The following table covers 7 crystals of space group P4/mmm. Their Fermi velocity and net spin moment per atom are not measured values but results of MS2 calculations that I carried out with VASP. The geometry of each crystal comes from a prior relaxation with PBEsol.

```
crystal  mean Fermi velocity (×10⁵ m/s)  net moment per atom (μB)
Cu2PtRh                           3.010                     0.303
MnGa2Fe                           3.368                     1.115
FeNiPt2                           4.341                     1.247
MnGa2Ru                           4.365                     0.689
MnGa2Co                           4.841                     0.685
MnGa2Cu                           5.800                     0.624
MnGa2Ir                           5.989                     0.608
```

FeNiPt2 has the largest net spin moment per atom in the table, at 1.247 μB, while Cu2PtRh has the smallest, at 0.303 μB. Sorting the crystals by Fermi velocity does not bring their net spin moments per atom into any recognizable pattern. Although the Fermi velocity is almost equal for FeNiPt2 (4.341 ×10⁵ m/s) and MnGa2Ru (4.365 ×10⁵ m/s), the net spin moment per atom is 1.247 μB for FeNiPt2 and 0.689 μB for MnGa2Ru.